Comparing films with (10-10) faces by work function and density of states near the Fermi level

Here are 11 films with (10-10) faces, each with its work function and density of states near the Fermi level as calculated using LDA in CP2K. The crystal structures had already been relaxed with r2SCAN before these calculations were made.

```
crystal          crystal structure    film  work function (eV)  DOS within 0.2 eV of the Fermi level (states/eV per atom)
Ti2GaC(10-10)             P6_3/mmc  13.2 Å                3.75                                                      0.560
ScAgGe(10-10)                P-62m   7.9 Å                3.96                                                      0.546
Cr2N(10-10)                  P-31m   4.1 Å                4.08                                                      1.293
Zr6ZnSb2(10-10)              P-62m  19.8 Å                4.00                                                      0.863
MgGa3Ni4(10-10)               R-3m   5.9 Å                4.34                                                      0.602
MgSc2N(10-10)             P6_3/mmc   8.3 Å                3.15                                                      0.952
Sc2CO(10-10)                  R-3m   5.6 Å                3.92                                                      0.517
Al5Mo(10-10)                P6_322  12.7 Å                4.25                                                      0.338
Ti3Al2Mo(10-10)              P-3m1   7.7 Å                4.01                                                      0.973
Zr6GeBi2(10-10)              P-62m  19.8 Å                4.05                                                      0.687
Ni2Cu7(10-10)                P-31m   7.5 Å                4.71                                                      0.638
```

Ni2Cu7(10-10) has the largest work function in the table, 4.71 eV, and MgSc2N(10-10) the smallest work function, 3.15 eV. There is no obvious pattern linking the work function to the density of states near the Fermi level in this set. Cr2N(10-10) (4.08 eV) and Zr6GeBi2(10-10) (4.05 eV) are a near match in work function. In density of states near the Fermi level, however, they stand well apart, at 1.293 states/eV per atom and 0.687 states/eV per atom.